We report the formation energy and effective hole mass of 8 crystals that contain selenium, calculated at the HSE06+D3(BJ) level with the unnamed plane-wave code.

| crystal | formation energy (eV/atom) | hole mass (mₑ) |
|---|---|---|
| La2SeCl2F2 (R-3m) | −3.28 | 0.903 |
| GaInSeS2 (Cmc2_1) | −0.81 | 0.698 |
| Ga2SeS4 (C2/m) | −0.59 | 0.693 |
| Hf3SeS5 (R3) | −1.82 | 0.573 |
| ZnSiSe3 (R-3) | −0.48 | 0.529 |
| Ga4SeS3 (Cm) | −0.80 | 0.389 |
| Ga2Se3S2 (Cm) | −0.45 | 0.320 |
| Ga2Se2S3 (C2/m) | −0.50 | 0.315 |

The data show a tendency for formation energy to be lower where effective hole mass is larger. This does not hold for GaInSeS2 and Hf3SeS5: GaInSeS2 has the larger effective hole mass (0.698 mₑ against 0.573 mₑ), but its formation energy is higher (−0.81 eV/atom against −1.82 eV/atom).